## Crystals of space group P-6m2 and their calculated density, formation energy and mean nearest-neighbour distance

The following table reports calculated values of the density, formation energy and mean nearest-neighbour distance for 12 crystals of space group P-6m2, obtained at the LDA level in VASP.

```
crystal    density (g/cm³)  formation energy (eV/atom)  mean nearest-neighbour distance (Å)
In4SeSO4              7.09                      −1.376                               2.2954
TaCrWC               14.10                       0.070                               2.2599
KHgCO3F               5.40                      −1.694                               1.7670
ZrHfN2               10.87                      −2.161                               2.2432
VTl2CS                8.93                       0.284                               2.4225
CdPbPF                6.09                      −0.642                               2.4560
TaNbW2Se8             8.71                      −0.721                               2.5438
Ti6AlSiC4             4.56                      −0.893                               2.1870
LaYO3                 4.63                      −3.616                               2.3043
MnAu3B2C2            12.46                       1.003                               2.0120
TaWS4                 7.66                      −1.108                               2.4192
GaInSeS               5.07                      −0.544                               2.4757
```

No consistent connection between the formation energy and the mean nearest-neighbour distance emerges from these data. At one end of the range of mean nearest-neighbour distances stands TaNbW2Se8 with 2.5438 Å, at the other KHgCO3F with 1.7670 Å.